**Table of Young's modulus and Poisson's ratio for crystals that contain phosphorus**

SevenNet 0.13.0 was used with SevenNet-0 to calculate Young's modulus and Poisson's ratio. The calculations cover 9 crystals that contain phosphorus. The table below gives the results. Mean atomic masses are taken from the chemical formulas. They are not outputs of the calculations.

| crystal | structure | mean atomic mass (u) | Young's modulus (GPa) | Poisson's ratio |
|---|---|---|---|---|
| Zr10Al3P3 | P-62m | 67.88 | 80.0 | 0.368 |
| MgGeAsP | I2_12_12_1 | 50.71 | 50.5 | 0.351 |
| In6Sb2AsP3 | Pm | 91.69 | 41.5 | 0.337 |
| Al2Ga2Sb3P | Pm | 73.71 | 49.7 | 0.333 |
| AlGa3InP5 | Imm2 | 50.58 | 77.5 | 0.322 |
| In2SbP | P4/mmm | 95.59 | 69.0 | 0.313 |
| Al3As2P | I-4m2 | 43.63 | 92.0 | 0.300 |
| Al5As3P2 | R3m | 42.16 | 93.6 | 0.299 |
| Al4As3P | Pm-3m | 45.46 | 102.5 | 0.295 |

Of all crystals in the table, Zr10Al3P3 has the highest Poisson's ratio, with 0.368. Al4As3P has the lowest, with 0.295. The Poisson's ratio and the Young's modulus mostly move in opposite directions. Where the Poisson's ratio is higher, the Young's modulus is usually lower. Zr10Al3P3 and Al2Ga2Sb3P are an example of an exception. Although the Poisson's ratio of Zr10Al3P3 is higher, at 0.368 against 0.333, its Young's modulus is higher, at 80.0 GPa against 49.7 GPa.